The table below lists the minimum direct gap, electron affinity and mean nearest-neighbour distance of 8 films that contain bismuth. I calculated all values with PBE in VASP.

```
crystal           crystal structure                    film  minimum direct gap (eV)  electron affinity (eV)  mean nearest-neighbour distance (Å)
BiSb(11-20)                       –  9 Å, Sb at the surface                    0.361                   4.207                                3.003
SrMg2Bi2(11-20)               P-3m1                   7.3 Å                    0.489                   3.644                                3.007
ZnSnBi2(11-20)                  R3m                   4.7 Å                    0.586                   4.064                                2.794
KBiS2(11-20)                   R-3m                   6.2 Å                    0.909                   3.355                                2.883
LuYBiAs(11-20)                  R3m                   4.2 Å                    0.961                   3.646                                2.791
AlGaBiAs(11-20)                 R3m                   4.3 Å                    1.507                   3.608                                2.519
Al4Bi2SbP(11-20)               P3m1                   4.3 Å                    1.555                   3.587                                2.561
TlBiS2(11-20)                  R-3m                   8.3 Å                    1.663                   3.234                                2.721
```

Of all entries, SrMg2Bi2(11-20) has the largest mean nearest-neighbour distance, at 3.007 Å, and AlGaBiAs(11-20) the smallest, at 2.519 Å. On the whole, minimum direct gap falls as mean nearest-neighbour distance rises in this table, though not in every case. Among the exceptions I count TlBiS2(11-20) and AlGaBiAs(11-20). Here the crystal with the larger mean nearest-neighbour distance, TlBiS2(11-20) (2.721 Å against 2.519 Å), has the larger minimum direct gap (1.663 eV against 1.507 eV).